# Mean nearest-neighbour distance, surface energy and work function across films with (001) faces that contain tungsten

Calculations with PBE in the unnamed plane-wave code supplied the mean nearest-neighbour distance, surface energy and work function shown for the 10 films with (001) faces that contain tungsten in this table.

\begin{tabular}{lrrrrr}
\hline
crystal & crystal structure & film & mean nearest-neighbour distance (Å) & surface energy (J/m²) & work function (eV) \\
\hline
WP(001) & Pnma & 6.3 Å & 2.46 & 2.17 & 4.87 \\
TaW2(001) & Fmmm & 6.8 Å & 2.77 & 3.30 & 4.86 \\
WMo(001) & Imma & 9.0 Å & 2.68 & 3.05 & 4.71 \\
WGe(001) & P2\_13 & 10.0 Å & 2.54 & 1.69 & 4.35 \\
CoWP(001) & Pnma & 6.7 Å & 2.25 & 2.45 & 4.28 \\
W(001) & bcc & 6.4 Å & 2.62 & 3.95 & 4.09 \\
W2MoSi6(001) & C2/m & 17.9 Å & 2.57 & 2.72 & 4.02 \\
TiWO4(001) & P-42\_1m & 11.6 Å & 1.93 & 1.31 & 3.87 \\
W2Mo5(001) & C2/m & 10.5 Å & 2.63 & 3.19 & 3.83 \\
TiW2(001) & C2/m & 9.0 Å & 2.66 & 2.76 & 3.26 \\
\hline
\end{tabular}

The largest mean nearest-neighbour distance in the set belongs to TaW2(001) (2.77 Å), and the smallest belongs to TiWO4(001) (1.93 Å). There is a broad tendency for the mean nearest-neighbour distance to follow the surface energy, so that a higher surface energy mostly comes with a larger mean nearest-neighbour distance. Not every pair follows it, however. For W(001) the surface energy is 3.95 J/m² and for WMo(001) it is 3.05 J/m², so W(001) has the higher surface energy, but its mean nearest-neighbour distance of 2.62 Å is smaller than the 2.68 Å found for WMo(001). The same pattern is broken again by CoWP(001) and WGe(001). Here CoWP(001) shows the higher surface energy (2.45 J/m², while WGe(001) has 1.69 J/m²), and still the mean nearest-neighbour distance of CoWP(001), 2.25 Å, is smaller than the 2.54 Å of WGe(001).